The table below lists the distance to the site's neighbours and change in volume per atom of 18 point defects in crystals that contain nickel, all calculated with EAM in LAMMPS 22 Jul 2025.

```
crystal    crystal structure                                             defect  mean distance to neighbours (Å)  change in volume (%)
Ni3Pd                 P4/mmm                                             25% Ag                           2.6688                   1.4
TaNi5                  F-43m                         Fe-doped, cell of 24 atoms                           2.7573                   0.2
Ni2Pt                  P-3m1                                           5.56% Al                           2.6158                   1.7
FeNi4                   I4/m                         Ag-doped, cell of 30 atoms                           2.5789                   2.2
TiNi                  P2_1/m    25% Ag, −1.5% biaxial strain in the (010) plane                           2.7227                   5.1
ZrNi5                  F-43m                                             20% Ag                           2.8629                   9.2
Zr2Ni                 I4/mcm  12.5% Cu, +1.2% biaxial strain in the (001) plane                           2.7187                   0.1
Fe3Co4Ni5               Pmm2                                           12.5% Au                           2.5636                   2.0
Fe2CoNi                 Pmmm                                           12.5% Pt                           2.5468                   0.2
Fe6Co5Ni                Pmmm                                           8.33% Cu                           2.4825                   0.3
NiAgAuPd                  Cm                                           16.7% Cu                           2.7441                  -0.6
Ni                       hcp                                           6.25% Cu                           2.5055                   1.0
CoNiPt                P4/nmm                                             25% Pd                           2.6195                   0.8
Fe3Ni13                P-6m2                         Co-doped, cell of 48 atoms                           2.5023                   0.0
FeCo6Ni5                P3m1                                              5% Pd                           2.5348                   0.9
Ti3Ni4                   R-3                                           12.5% Pt                           2.6834                   1.2
CoNiPd                  P3m1                                             25% Ag                           2.6637                   4.3
NiPd                    P4mm                                           8.33% Ag                           2.7219                   0.7
```

There is no clear trend linking distance to the site's neighbours and change in volume per atom among the entries here. TiNi with 25% Ag and NiPd with 8.33% Ag have nearly the same distance to the site's neighbours (2.7227 Å and 2.7219 Å), but their change in volume per atom differs clearly: 5.1 % against 0.7 %. If you sort by change in volume per atom, ZrNi5 with 20% Ag comes out on top with 9.2 % and NiAgAuPd with 16.7% Cu at the bottom with -0.6 %.